For 19 crystals that contain niobium, the Drude plasma energy and shear modulus shown below come from calculations with r2SCAN, run in the unnamed code.

| crystal | Drude plasma energy (eV) | shear modulus (GPa) |
|---|---|---|
| HfNbCN (P3m1) | 3.12 | 160.30 |
| TaNbC (P-3m1) | 3.47 | 132.38 |
| Nb2VCN2 (P-6m2) | 3.75 | 191.18 |
| NbW2C3 (P-6m2) | 3.99 | 220.91 |
| TiNbMoC2 (R3m) | 4.19 | 139.87 |
| TiNbSi (P3m1) | 4.35 | 34.53 |
| HfNbN (P4/nmm) | 4.57 | 119.88 |
| BaNbO3 (cubic perovskite) | 4.67 | 96.87 |
| NbRuSi (half-Heusler) | 4.80 | 55.80 |
| NbCu2Ir (P4/mmm) | 5.57 | 48.03 |
| HfNbB2 (R-3m) | 6.22 | 124.18 |
| Hf2NbCN2 (P-3m1) | 6.48 | 184.45 |
| Nb2Mo3 (R-3m) | 6.88 | 88.52 |
| TaNbMo2 (P2/m) | 7.62 | 75.40 |
| NbMo (P2_1/m) | 7.83 | 72.84 |
| TaNb (P4/mmm) | 7.96 | 39.16 |
| Nb3CN2 (I4/mmm) | 7.98 | 167.16 |
| NbRe2 (CdI2 type) | 8.33 | 141.14 |
| NbB2 (P6/mmm) | 8.64 | 212.15 |

Set side by side, the shear moduli and Drude plasma energies in the table do not follow each other in any obvious way. TiNbMoC2 and NbRe2 have nearly the same shear modulus, 139.87 GPa and 141.14 GPa, but clearly different Drude plasma energies: 4.19 eV and 8.33 eV. Looking at Drude plasma energy alone, NbB2 leads with 8.64 eV, and HfNbCN trails with 3.12 eV. Among the 7 crystals that contain carbon, the mean Drude plasma energy is 4.71 eV. For all the others it is 6.45 eV.